The following table gives calculated values for 13 crystals that contain tin. The shear modulus, transverse speed of sound and Poisson's ratio were computed with PET-OMat-S, and all runs were performed with UPET.

```
crystal	structure	shear modulus (GPa)	transverse speed of sound (km/s)	Poisson's ratio
Si5Ge6Sn	Pmm2	47	3.36	0.2140
Si5Sn2C3	Cm	45	3.28	0.2847
AlFe2Sn	Heusler	77	3.12	0.2789
GeSn3O8	P-4m2	51	2.98	0.3400
Li18Si3Sn5	P3m1	21	2.70	0.2293
Ni6MoSn	Pmm2	69	2.70	0.3398
GeSn4C3	P-4m2	43	2.61	0.2845
Si4Ge5Sn2C	P3m1	30	2.56	0.3002
MgCuSn	half-Heusler	30	2.30	0.3098
BeCu2SnSe4	Ama2	19	1.89	0.3442
Ag2SnPbS4	C2/m	17	1.63	0.3684
PdPtSn8	C222	21	1.58	0.3165
VInSnC	P3m1	14	1.52	0.3920
```

The Poisson's ratio ranges from 0.2140 for Si5Ge6Sn to 0.3920 for VInSnC. Where the transverse speed of sound is higher, the Poisson's ratio is usually lower. This does not hold for GeSn3O8 and Si4Ge5Sn2C. The transverse speed of sound is 2.98 km/s for GeSn3O8 and 2.56 km/s for Si4Ge5Sn2C, while the Poisson's ratio is 0.3400 and 0.3002, so the Poisson's ratio of GeSn3O8 is higher. Taking separately the 4 crystals that contain silicon, one obtains a mean Poisson's ratio of 0.2571. The other crystals give a mean of 0.3305.